Calculated values of volume per atom, density, effective electron mass and maximum zone-centre phonon frequency without LO shift for 12 crystals that contain sulfur are collected in the table. The calculations used PBEsol in GPAW.

| crystal | volume per atom (Å³) | density (g/cm³) | electron mass (mₑ) | max. phonon at Γ, no LO shift (cm⁻¹) |
|---|---|---|---|---|
| MgCd2Te2S (I-4m2) | 30.31 | 4.90 | 0.12 | 286 |
| ZnSnSeS (P3m1) | 24.94 | 4.91 | 0.13 | 328 |
| Mg3TeSeS (Imm2) | 27.00 | 3.19 | 0.21 | 328 |
| ScCdPS (R3m) | 24.88 | 3.68 | 0.25 | 340 |
| Zn3CdS4 (Amm2) | 21.57 | 4.20 | 0.17 | 348 |
| MgTiS3 (R-3) | 18.74 | 2.98 | 1.03 | 355 |
| Zr3HfS8 (P-43m) | 19.92 | 4.92 | 0.36 | 381 |
| Li2S (antifluorite) | 15.37 | 1.65 | 0.39 | 386 |
| RbLiS (P4/nmm) | 22.95 | 3.00 | 0.31 | 394 |
| BeCd2Te2S (I-4m2) | 26.57 | 5.43 | 0.13 | 460 |
| BeS (zinc blende) | 14.27 | 2.39 | 0.36 | 577 |
| CsTlP2S6 (Imm2) | 26.76 | 3.67 | 0.74 | 636 |

MgTiS3 shows the largest effective electron mass here (1.03 mₑ), MgCd2Te2S the smallest (0.12 mₑ). A tendency is clear: where the effective electron mass is larger, the density is mostly lower.

Zr3HfS8 runs against this: its effective electron mass is larger than that of Mg3TeSeS (0.36 mₑ against 0.21 mₑ), yet its density, 4.92 g/cm³, is higher than the 3.19 g/cm³ of Mg3TeSeS. The 4 crystals that contain cadmium have a mean effective electron mass of 0.17 mₑ, the others one of 0.44 mₑ.